## Computed substitution energy, change in volume per atom and distance to the site's neighbours for bismuth-doped crystals

Here are 7 bismuth-doped crystals, each with its substitution energy, change in volume per atom and distance to the site's neighbours. The numbers come from calculations with PET-OMAD-S, run in UPET.

| crystal | crystal structure | defect | substitution energy (eV) | change in volume (%) | mean distance to neighbours (Å) |
|---|---|---|---|---|---|
| BaNbS3 | P6_3/mmc | Bi-doped, cell of 30 atoms | 2.8 | 4.72 | 2.73 |
| PdPtGe | Pm | Bi-doped, cell of 27 atoms | 1.5 | 2.89 | 2.78 |
| Cu3Sn | P6_3/mmc | Bi-doped, cell of 24 atoms | 0.8 | 2.11 | 2.82 |
| Si3Sn | C2/m | Bi-doped, cell of 32 atoms | 0.7 | 0.79 | 2.72 |
| CaZn2Sb2 | P-3m1 | Bi-doped, cell of 30 atoms | 2.8 | 0.68 | 3.20 |
| PdSb | NiAs type | Bi-doped, cell of 32 atoms | 0.2 | 0.57 | 2.83 |
| MgPb2 | P-6m2 | Bi-doped, cell of 24 atoms | -0.1 | 0.33 | 3.34 |

There is a clear tendency here. The change in volume per atom is usually larger when the substitution energy is higher. Bi-doped CaZn2Sb2 and Bi-doped Cu3Sn go against this tendency. Bi-doped CaZn2Sb2 has the higher substitution energy, 2.8 eV against 0.8 eV. Yet its change in volume per atom is smaller, 0.68 % against 2.11 %.

The defects are all neutral. Their energies are given for atoms exchanged with the pure elements.